Results for crystals that contain carbon: minimum direct gaps

We calculate minimum direct gaps for 10 crystals that contain carbon with WC, running GPAW 26.7.0, and list the results below. We take structures that were relaxed beforehand with r2SCAN, not with the method of these calculations. We take the mean atomic mass from the formula, not from the calculations.

```
crystal,structure,mean atomic mass (u),minimum direct gap (eV)
Cd4CCl4,I4/mmm,67.05,0.915
Sc2H2C,I-4m2,20.79,1.547
CsPbHCO3,P-6m2,57.30,1.177
ScH3C3O6,R3m,13.85,3.516
Si4SnC5,Cm,29.11,1.319
Si5SnC6,R3,27.60,2.546
Y2H2C,I-4m2,38.37,1.337
SiCO4,P-3m1,17.35,2.035
SiC,P3m1,20.05,3.019
CaC2,rutile,21.37,2.482
```

The minimum direct gap spans from 0.915 eV for Cd4CCl4 to 3.516 eV for ScH3C3O6. The minimum direct gap and the mean atomic mass tend to move in opposite directions: a larger minimum direct gap usually comes with a lower mean atomic mass. Compare Si5SnC6 with Sc2H2C: the minimum direct gap of Si5SnC6 is larger (2.546 eV against 1.547 eV), and still its mean atomic mass is higher, at 27.60 u against 20.79 u.